Table of substitution energy, change in volume per atom and distance to the site's neighbours, point defects in crystals that contain germanium

The table below lists substitution energy, change in volume per atom and distance to the site's neighbours for 15 point defects in crystals that contain germanium. All values were calculated with PET-MAD-S 1.6 in UPET 0.3.1.

```json
[
  {"crystal": "Ge3TeSeS", "crystal structure": "Cm", "defect": "Li-doped, −1.5% biaxial strain in the (11-20) plane, cell of 24 atoms", "substitution energy (eV)": -2.23, "change in volume (%)": -0.529, "mean distance to neighbours (Å)": 2.8681},
  {"crystal": "SiGe2Sn", "crystal structure": "P3m1", "defect": "In-doped, cell of 36 atoms", "substitution energy (eV)": 0.02, "change in volume (%)": -0.225, "mean distance to neighbours (Å)": 2.5808},
  {"crystal": "Si3GeSn", "crystal structure": "R3m", "defect": "Sb-doped, cell of 30 atoms", "substitution energy (eV)": 0.24, "change in volume (%)": 0.066, "mean distance to neighbours (Å)": 2.5773},
  {"crystal": "Si3Ge4Sn3", "crystal structure": "Cm", "defect": "P-doped, cell of 30 atoms", "substitution energy (eV)": -0.09, "change in volume (%)": 0.082, "mean distance to neighbours (Å)": 2.5617},
  {"crystal": "SiGe5", "crystal structure": "Cm", "defect": "P-doped, +1.5% biaxial strain in the (11-20) plane, cell of 24 atoms", "substitution energy (eV)": 0.41, "change in volume (%)": 0.097, "mean distance to neighbours (Å)": 2.4844},
  {"crystal": "Si2Ge3", "crystal structure": "Cm", "defect": "As-doped, cell of 30 atoms", "substitution energy (eV)": 0.33, "change in volume (%)": 0.252, "mean distance to neighbours (Å)": 2.4715},
  {"crystal": "Si3Ge2C", "crystal structure": "Cm", "defect": "Al-doped, cell of 36 atoms", "substitution energy (eV)": -0.21, "change in volume (%)": 0.286, "mean distance to neighbours (Å)": 2.0029},
  {"crystal": "CoGe", "crystal structure": "P2_13", "defect": "As-doped, cell of 32 atoms", "substitution energy (eV)": 0.40, "change in volume (%)": 0.341, "mean distance to neighbours (Å)": 2.6319},
  {"crystal": "SiGe2", "crystal structure": "C2/m", "defect": "Sb-doped, +0.5% biaxial strain in the (001) plane, cell of 36 atoms", "substitution energy (eV)": 0.69, "change in volume (%)": 0.901, "mean distance to neighbours (Å)": 2.6166},
  {"crystal": "SiGe4Sn3", "crystal structure": "Cm", "defect": "Bi-doped, cell of 32 atoms", "substitution energy (eV)": 0.64, "change in volume (%)": 1.151, "mean distance to neighbours (Å)": 2.7815},
  {"crystal": "Si5Ge9", "crystal structure": "R3m", "defect": "Sb-doped, cell of 42 atoms", "substitution energy (eV)": 0.81, "change in volume (%)": 1.424, "mean distance to neighbours (Å)": 2.6229},
  {"crystal": "SiGe9", "crystal structure": "R3m", "defect": "Sb-doped, cell of 40 atoms", "substitution energy (eV)": 0.75, "change in volume (%)": 1.571, "mean distance to neighbours (Å)": 2.6120},
  {"crystal": "Ge3Sn", "crystal structure": "P3m1", "defect": "Bi-doped, cell of 36 atoms", "substitution energy (eV)": 0.84, "change in volume (%)": 2.287, "mean distance to neighbours (Å)": 2.8199},
  {"crystal": "Co4SiGe3", "crystal structure": "R3", "defect": "Sb-doped, cell of 32 atoms", "substitution energy (eV)": 2.16, "change in volume (%)": 3.051, "mean distance to neighbours (Å)": 2.6948},
  {"crystal": "Si2GeC", "crystal structure": "P3m1", "defect": "As-doped, cell of 32 atoms", "substitution energy (eV)": 0.16, "change in volume (%)": 5.332, "mean distance to neighbours (Å)": 2.3662}
]
```

The substitution energy ranges from -2.23 eV for Li-doped Ge3TeSeS to 2.16 eV for Sb-doped Co4SiGe3. The trend is positive. Crystals whose change in volume per atom is larger usually show a higher substitution energy. Compare As-doped Si2GeC and Sb-doped SiGe2. Change in volume per atom: 5.332 % and 0.901 %. Substitution energy: 0.16 eV and 0.69 eV. So As-doped Si2GeC has the larger change in volume per atom but the lower substitution energy. The 12 crystals that contain silicon have a mean substitution energy of 0.49 eV. The others average -0.33 eV.

Defects are taken as neutral, and atoms are exchanged with the pure elements in the energies given.